Films with (111) faces that contain chlorine: ionisation energy, electron affinity and minimum direct gap

This table gives calculated ionisation energy, electron affinity and minimum direct gap of 9 films with (111) faces that contain chlorine. The calculations were done with HSE06@PBE in GPAW 26.7.0. Before these calculations, the structures were relaxed with PBEsol.

| crystal | crystal structure | film | ionisation energy (eV) | electron affinity (eV) | minimum direct gap (eV) |
|---|---|---|---|---|---|
| Si4Cl(111) | – | 13 Å, H-capped, Cl at the surface | 6.04 | 4.55 | 2.3 |
| Cs2TeCl6(111) | Fm-3m | 18.1 Å | 6.55 | 3.07 | 3.6 |
| Cs2SnCl6(111) | Fm-3m | 6.0 Å | 7.86 | 3.52 | 4.4 |
| CaICl(111) | – | 8 Å, I at the surface | 7.74 | 2.15 | 5.8 |
| Cs2HfCl6(111) | Fm-3m | 17.8 Å | 7.79 | 1.97 | 5.8 |
| CaBrCl(111) | – | 8 Å, Br at the surface | 8.28 | 2.04 | 6.5 |
| SrCl2(111) | fluorite | 4.0 Å | 8.22 | 1.85 | 6.5 |
| CaClF(111) | – | 8 Å, F at the surface | 7.71 | 1.30 | 6.7 |
| CaCl2(111) | – | 8 Å, Cl at the surface | 8.31 | 1.73 | 7.0 |

For most crystals, the larger the electron affinity, the smaller the minimum direct gap. Compare Cs2SnCl6(111) and Cs2TeCl6(111). With 3.52 eV, the electron affinity of Cs2SnCl6(111) is larger than the 3.07 eV of Cs2TeCl6(111), yet its minimum direct gap, 4.4 eV, is larger than 3.6 eV.

Si4Cl(111) has the largest electron affinity in the table (4.55 eV), and CaClF(111) has the smallest electron affinity (1.30 eV). A mean electron affinity of 1.80 eV holds for the 4 crystals that contain calcium. The rest average 2.99 eV.